# Calculated maximum zone-centre phonon frequency without LO shift and volume per atom of crystals of three elements

In the table, 8 crystals of three elements are listed together with their maximum zone-centre phonon frequency without LO shift and volume per atom, obtained from PBE+U calculations performed in VASP. Unlike the other columns, the mean atomic mass is obtained directly from the composition.

| crystal | mean atomic mass (u) | max. phonon at Γ, no LO shift (cm⁻¹) | volume per atom (Å³) |
|---|---|---|---|
| Zr2GeO6 (C222) | 39.01 | 946 | 22.93 |
| BeCdF4 (Cmmm) | 32.90 | 794 | 11.68 |
| CoAgO2 (R-3m) | 49.70 | 644 | 11.21 |
| MgFeF4 (Cmmm) | 26.02 | 487 | 11.98 |
| K2LiSb (Cmcm) | 51.72 | 435 | 36.29 |
| VFeSb (half-Heusler) | 76.18 | 269 | 16.18 |
| NbFeSb (half-Heusler) | 90.17 | 254 | 17.43 |
| Zn2TeSe (P3m1) | 84.33 | 198 | 26.19 |

The maximum zone-centre phonon frequencies without LO shift roughly run against the mean atomic masses, with the lower maximum zone-centre phonon frequencies without LO shift found mostly among the crystals of higher mean atomic mass. This does not hold for Zr2GeO6 compared with MgFeF4. With a higher mean atomic mass, 39.01 u versus 26.02 u, Zr2GeO6 nonetheless has a higher maximum zone-centre phonon frequency without LO shift, 946 cm⁻¹ versus 487 cm⁻¹. For the subset of 3 crystals that contain antimony, the average maximum zone-centre phonon frequency without LO shift amounts to 319 cm⁻¹, whereas the other crystals average 614 cm⁻¹.